Using r2SCAN+rVV10 in VASP, we calculated the minimum direct gap, lattice parameter c, mean nearest-neighbour distance and density of 8 crystals of the NiAs type, and the results are collected in the table below.

```
crystal  minimum direct gap (eV)  c (Å)  mean nearest-neighbour distance (Å)  density (g/cm³)
BN                         5.671   4.00                                 1.75            3.835
ScN                        0.349   5.50                                 2.28            4.170
BeS                        4.041   5.25                                 2.31            2.768
YN                         0.661   5.96                                 2.46            5.741
BaO                        2.867   6.59                                 2.73            6.294
CdS                        1.256   6.43                                 2.73            5.880
MgTe                       2.762   6.84                                 2.96            4.852
PbTe                       0.413   7.90                                 3.27            8.013
```

Where the mean nearest-neighbour distance is larger, the lattice parameter c is usually larger as well. The trend is not without exceptions. The mean nearest-neighbour distance of BeS is larger than that of ScN, 2.31 Å compared with 2.28 Å, but the lattice parameter c of BeS is smaller: 5.25 Å against 5.50 Å. Of all the crystals here, PbTe has the largest mean nearest-neighbour distance, at 3.27 Å, and BN the smallest mean nearest-neighbour distance, at 1.75 Å.